Calculated with LDA in GPAW 26.7.0, the electron affinity, ionisation energy and minimum direct gap of 12 films that contain oxygen are listed here. Structures come from an earlier relaxation with PBEsol.

| crystal | crystal structure | film | electron affinity (eV) | ionisation energy (eV) | minimum direct gap (eV) |
|---|---|---|---|---|---|
| Al5InO9(0001) | – | 13 Å, In at the surface | 2.8 | 4.8 | 2.0 |
| ZrTiPb2O6(010) | Amm2 | 16.0 Å | 3.4 | 5.8 | 2.3 |
| ZnBeO2(110) | I-42d | 7.5 Å | 4.0 | 6.7 | 2.9 |
| SiO2(100) | rutile | 6.3 Å | 4.3 | 8.9 | 4.6 |
| WPbO4(001) | I4_1/a | 11.9 Å | 4.5 | 7.4 | 2.9 |
| MgCu2O3(100) | Pmmn | 8.0 Å | 4.7 | 4.8 | 0.2 |
| MgZnCdO3(100) | Imm2 | 6.7 Å | 4.9 | 5.9 | 1.1 |
| TiO2(010) | Pbca | 4.6 Å | 5.2 | 8.4 | 3.3 |
| SiGeO4(001) | P2_1 | 14.1 Å | 5.2 | 8.1 | 2.9 |
| Zr3Se2O4(001) | – | 8 Å, Se at the surface | 5.3 | 6.1 | 0.8 |
| Zr3S2O4(001) | – | 8 Å, S at the surface | 5.5 | 6.9 | 1.6 |
| Cd2As2O7(110) | C2/m | 16.4 Å | 5.8 | 7.5 | 2.0 |

SiO2(100) has the largest minimum direct gap in the table, 4.6 eV. The smallest belongs to MgCu2O3(100), with 0.2 eV. Crystals with a higher ionisation energy mostly have a larger minimum direct gap as well. An exception is Zr3Se2O4(001). Its ionisation energy, 6.1 eV, is higher than that of Al5InO9(0001), 4.8 eV, but its minimum direct gap, 0.8 eV, is smaller than the 2.0 eV of Al5InO9(0001).